For 10 crystals that contain magnesium we calculated the Fermi velocity, density of states near the Fermi level and density with PBEsol in SIESTA, and the table collects those values.

| crystal | mean Fermi velocity (×10⁵ m/s) | DOS within 0.2 eV of the Fermi level (states/eV per atom) | density (g/cm³) |
|---|---|---|---|
| Mg2InN (R-3m) | 5.65 | 0.283 | 4.329 |
| MgAu (P4/nmm) | 10.01 | 0.326 | 10.224 |
| MgPtO2 (R-3m) | 2.74 | 0.861 | 9.226 |
| LaMg (CsCl type) | 3.88 | 0.949 | 4.558 |
| LiMg2Ag (Heusler) | 10.55 | 0.332 | 3.799 |
| MgRuP2 (R3m) | 3.50 | 0.830 | 3.792 |
| MgNbPt2 (P4/mmm) | 5.88 | 0.400 | 13.489 |
| Mg2AuSn (F-43m) | 9.90 | 0.478 | 7.381 |
| MgAg (Cmcm) | 11.79 | 0.297 | 6.005 |
| MgInAg2 (Heusler) | 14.25 | 0.203 | 7.941 |

Among these crystals, MgNbPt2 has the highest density, 13.489 g/cm³, while MgRuP2 has the lowest, 3.792 g/cm³. For Fermi velocity and density, there's no clear pattern across the table.